# Calculated change in volume per atom, maximum atomic spin moment and distance to the site's neighbours for gadolinium-doped crystals

For 7 gadolinium-doped crystals, change in volume per atom, maximum atomic spin moment and distance to the site's neighbours were calculated with PBEsol, using VASP. The table gives the results.

| crystal | crystal structure | defect | change in volume (%) | max. spin moment of an atom (μB) | mean distance to neighbours (Å) |
|---|---|---|---|---|---|
| BaTiO3 | R3m | Gd-doped, cell of 35 atoms | 4.58 | 6.722 | 2.2166 |
| Ga2O3 | R-3c | Gd-doped, cell of 40 atoms | 3.01 | 6.768 | 2.2518 |
| HfO2 | P4_2/nmc | Gd-doped, cell of 24 atoms | 2.53 | 6.670 | 2.2895 |
| HfN | rock salt | Gd-doped, cell of 32 atoms | 1.53 | 6.670 | 2.3339 |
| Ag | fcc | Gd-doped, cell of 27 atoms | 2.50 | 6.798 | 2.9375 |
| ScIr2 | cubic Laves | Gd-doped, cell of 24 atoms | 1.06 | 6.782 | 3.1194 |
| YOs2 | P6_3/mmc | Gd-doped, cell of 36 atoms | 0.08 | 6.785 | 3.1425 |

Sorting by change in volume per atom brings out an inverse trend. A larger change in volume per atom generally means a smaller distance to the site's neighbours. Against the trend, Gd-doped Ag has a larger change in volume per atom than Gd-doped HfN, 2.50 % against 1.53 %, and a distance to the site's neighbours that is larger, 2.9375 Å against 2.3339 Å. 3.1425 Å for Gd-doped YOs2 is the largest distance to the site's neighbours listed. The smallest is 2.2166 Å, for Gd-doped BaTiO3. Mean distance to the site's neighbours: 2.2526 Å for the 3 crystals that contain oxygen, 2.8833 Å for the others.